Below are 10 point defects in crystals that contain lithium with their change in volume per atom, distance to the site's neighbours and maximum gap near the Fermi level. All values were calculated with PBE using Quantum ESPRESSO 7.5.

<table>
<tr><th>crystal</th><th>crystal structure</th><th>defect</th><th>change in volume (%)</th><th>mean distance to neighbours (Å)</th><th>max. gap near the Fermi level (eV)</th></tr>
<tr><td>NaLi4Ag3S4</td><td>P-43m</td><td>12.5% Pb</td><td>7.53</td><td>2.85</td><td>1.0</td></tr>
<tr><td>NaLi2AgS2</td><td>P-4m2</td><td>Cd-doped, cell of 24 atoms</td><td>3.76</td><td>2.79</td><td>0.5</td></tr>
<tr><td>Li2TaNbO6</td><td>R3</td><td>Cd-doped, cell of 40 atoms</td><td>2.97</td><td>2.36</td><td>3.1</td></tr>
<tr><td>NaLiAl2O4</td><td>Pc</td><td>Mg-doped, cell of 32 atoms</td><td>1.58</td><td>2.07</td><td>3.6</td></tr>
<tr><td>Li6MoGeO8</td><td>P2</td><td>12.5% F</td><td>1.00</td><td>2.14</td><td>1.4</td></tr>
<tr><td>Li2TiMoO6</td><td>R3</td><td>12.5% Zn</td><td>0.36</td><td>2.13</td><td>2.5</td></tr>
<tr><td>Li2HfMoO6</td><td>R3</td><td>W-doped, cell of 40 atoms</td><td>0.08</td><td>1.94</td><td>2.5</td></tr>
<tr><td>KNaLi2Se2</td><td>P4mm</td><td>6.25% P, +1% biaxial strain in the (001) plane</td><td>0.03</td><td>2.63</td><td>1.6</td></tr>
<tr><td>Li3LaSeC</td><td>P3m1</td><td>P-doped, cell of 24 atoms</td><td>−1.06</td><td>2.56</td><td>1.5</td></tr>
<tr><td>LiAsF6</td><td>R-3</td><td>P-doped, cell of 32 atoms</td><td>−1.81</td><td>1.63</td><td>5.0</td></tr>
</table>

NaLi4Ag3S4 with 12.5% Pb has the largest distance to the site's neighbours (2.85 Å), while P-doped LiAsF6 has the smallest distance to the site's neighbours (1.63 Å). Where the distance to the site's neighbours is larger, the maximum gap near the Fermi level is mostly smaller. For KNaLi2Se2 with 6.25% P and Li6MoGeO8 with 12.5% F the order is different: KNaLi2Se2 with 6.25% P has the larger distance to the site's neighbours (2.63 Å versus 2.14 Å), while its maximum gap near the Fermi level (1.6 eV) is larger than that of Li6MoGeO8 with 12.5% F (1.4 eV).